## Maximum gap near the Fermi level and defect formation energy across point defects in crystals that contain selenium

Below are 10 point defects in crystals that contain selenium with their maximum gap near the Fermi level and defect formation energy, each calculated with PBE using Quantum ESPRESSO.

| crystal | crystal structure | defect | max. gap near the Fermi level (eV) | defect formation energy (eV) |
|---|---|---|---|---|
| ZrHfTi2Se8 | Pm | Hf-on-Ti antisite (site 2 of 2), cell of 24 atoms | 0.4 | −0.83 |
| Cd4TeSe2S | Pm | Te-on-Se antisite (site 1 of 2), cell of 32 atoms | 0.3 | 0.49 |
| SnSe2 | – | Se vacancy, sheet, cell of 35 atoms | 0.7 | 0.59 |
| Sn2SeS3 | Imm2 | Se vacancy, cell of 23 atoms | 0.4 | 1.13 |
| NaCuSe | Cmme | Se interstitial, +0.8% biaxial strain in the (110) plane, cell of 25 atoms | 0.5 | 1.28 |
| CdSe | zinc blende | Se-on-Cd antisite, cell of 32 atoms | 0.5 | 1.32 |
| Cs5AgSe3 | P-62m | Se vacancy, cell of 26 atoms | 1.3 | 2.50 |
| Cd4Te2SeS | R3m | Se vacancy, cell of 31 atoms | 0.4 | 2.57 |
| ZnCd3SeS3 | P3m1 | S vacancy (site 3 of 3), cell of 31 atoms | 1.1 | 2.78 |
| Y2SeO2 | P-3m1 | Cu interstitial, cell of 31 atoms | 1.7 | 3.04 |

The maximum gap near the Fermi level ranges from 0.3 eV for the Te-on-Se antisite in Cd4TeSe2S to 1.7 eV for the Cu interstitial in Y2SeO2. Crystals with a larger maximum gap near the Fermi level mostly have a higher defect formation energy. Compare the Se vacancy in SnSe2 and the Se vacancy in Cd4Te2SeS: the maximum gap near the Fermi level is 0.7 eV against 0.4 eV, the defect formation energy 0.59 eV against 2.57 eV, so the Se vacancy in SnSe2 combines a larger maximum gap near the Fermi level with a defect formation energy that is lower. Each defect is neutral, and its energy assumes that atoms are exchanged with the pure elements.